## Crystals of two elements: computed density, mean nearest-neighbour distance and minimum direct gap

We calculated the density, mean nearest-neighbour distance and minimum direct gap of 18 crystals of two elements. The method was PBE, and the program was ABINIT. The results are in the table. The mean atomic mass was not a result of the calculations. It followed from the formula.

| crystal | density (g/cm³) | mean atomic mass (u) | mean nearest-neighbour distance (Å) | minimum direct gap (eV) |
|---|---|---|---|---|
| CO2 (P4_12_12) | 3.129 | 15 | 1.37 | 6.799 |
| SiO2 (P4_12_12) | 2.167 | 20 | 1.62 | 5.558 |
| AlH3 (Pnnm) | 1.269 | 8 | 1.72 | 3.298 |
| Si3N4 (Fd-3m) | 3.945 | 20 | 1.82 | 3.406 |
| TiO2 (P4_2/nmc) | 4.344 | 27 | 1.89 | 2.567 |
| AlN (rock salt) | 4.037 | 20 | 2.04 | 5.422 |
| Sc2O3 (R3m) | 3.661 | 28 | 2.06 | 3.588 |
| BeSe (zinc blende) | 4.207 | 44 | 2.24 | 4.228 |
| Y2O3 (P-3m1) | 5.457 | 45 | 2.28 | 4.450 |
| OsSi (P2_13) | 13.218 | 109 | 2.38 | 0.568 |
| Si3Sn (P-4m2) | 3.526 | 51 | 2.45 | 0.495 |
| GaAs (wurtzite) | 5.054 | 72 | 2.49 | 0.151 |
| MgSe (zinc blende) | 3.180 | 52 | 2.60 | 2.539 |
| YCl3 (ReO3 type) | 2.192 | 49 | 2.64 | 4.454 |
| CaSe (rock salt) | 3.738 | 60 | 2.98 | 2.987 |
| Na2Te (P6_3/mmc) | 3.360 | 58 | 3.20 | 0.922 |
| TlBr (CsCl type) | 7.104 | 142 | 3.51 | 1.994 |
| RbAu (CsCl type) | 6.358 | 141 | 3.63 | 1.850 |

RbAu had the largest mean nearest-neighbour distance in the table, 3.63 Å. CO2 had the smallest, 1.37 Å. A larger mean nearest-neighbour distance generally went with a higher mean atomic mass. This was a tendency, not a strict rule. Compare YCl3 with OsSi. The mean nearest-neighbour distance of YCl3 was 2.64 Å, that of OsSi was 2.38 Å. The mean atomic mass came to 49 u and 109 u. So the mean atomic mass of YCl3 was lower, against the tendency.